## Maximum zone-centre phonon frequency without LO shift, formation energy, density of states near the Fermi level and mean nearest-neighbour distance of crystals of two elements

Each of the 12 crystals of two elements in the table was calculated with r2SCAN in the unnamed plane-wave code, and the columns give the maximum zone-centre phonon frequency without LO shift, formation energy, density of states near the Fermi level and mean nearest-neighbour distance that came out.

| crystal | structure | max. phonon at Γ, no LO shift (cm⁻¹) | formation energy (eV/atom) | DOS within 0.2 eV of the Fermi level (states/eV per atom) | mean nearest-neighbour distance (Å) |
|---|---|---|---|---|---|
| RuB2 | Pmmn | 833 | -0.3128 | 0.2 | 1.93 |
| TaN | WC type | 548 | -1.3331 | 0.0 | 2.23 |
| V2W | cubic Laves | 458 | -0.0534 | 0.5 | 2.60 |
| AlAs | NiAs type | 406 | -0.3161 | 0.2 | 2.63 |
| Nb3W5 | R32 | 271 | 0.0878 | 0.7 | 2.64 |
| WAs2 | I4/mmm | 197 | 0.2650 | 0.7 | 2.66 |
| PtRu5 | R32 | 242 | 0.0093 | 0.8 | 2.66 |
| Pd3Mo | I4/mmm | 222 | -0.0361 | 0.7 | 2.72 |
| Pd2Pt | I4/mmm | 195 | -0.0169 | 1.9 | 2.77 |
| InS | rock salt | 124 | -0.5585 | 0.5 | 2.82 |
| InAg | C2/m | 155 | 0.0080 | 0.3 | 2.85 |
| In2Ag | I4/mcm | 162 | -0.0357 | 0.4 | 2.93 |

Sorted from the highest maximum zone-centre phonon frequency without LO shift to the lowest maximum zone-centre phonon frequency without LO shift, the list starts with RuB2 at 833 cm⁻¹ and ends with InS at 124 cm⁻¹. Most crystals with a higher maximum zone-centre phonon frequency without LO shift show a smaller mean nearest-neighbour distance, but this holds as a tendency rather than a rule. The tendency does not hold for In2Ag and InS. The maximum zone-centre phonon frequency without LO shift of In2Ag is higher, 162 cm⁻¹ compared with 124 cm⁻¹, but its mean nearest-neighbour distance, 2.93 Å, is larger than that of InS, 2.82 Å.